### Computed band gap and ionisation energy of selected films that contain nitrogen

The following table gives calculated band gap and ionisation energy for 10 films that contain nitrogen. The calculations used PBEsol and were carried out with SIESTA. Structural relaxation was carried out separately, with r2SCAN, before the properties were computed.

```
crystal	crystal structure	film	band gap (eV)	ionisation energy (eV)
YSc4N5(100)	C2/m	18.6 Å	0.26	3.60
ScGaN2(11-20)	P3m1	10.1 Å	1.97	4.16
AlBSbN(11-20)	P3m1	6.8 Å	0.28	4.35
InAlN2(11-20)	R3m	5.0 Å	0.48	4.79
InN(10-10)	wurtzite	12.3 Å	0.30	5.05
AlGaIn4N6(010)	Cm	15.3 Å	0.71	5.07
ScInN2(010)	Pmc2_1	12.2 Å	1.22	5.16
Al2In2P3N(11-20)	P3m1	9.6 Å	0.84	5.17
Ga2PN(11-20)	P3m1	3.5 Å	2.25	5.34
AlN(110)	zinc blende	12.4 Å	2.79	5.65
```

Within the table, the ionisation energy is highest for AlN(110), at 5.65 eV, and lowest for YSc4N5(100), at 3.60 eV. A larger band gap goes, for most of the crystals, with a higher ionisation energy.

The tendency does not hold for ScGaN2(11-20) and InN(10-10). Although the band gap of ScGaN2(11-20) is larger (1.97 eV compared with 0.30 eV), its ionisation energy, 4.16 eV, is lower than that of InN(10-10), 5.05 eV. Averaged over the 3 crystals that contain scandium, the ionisation energy is 4.31 eV, while the remaining crystals average 5.06 eV.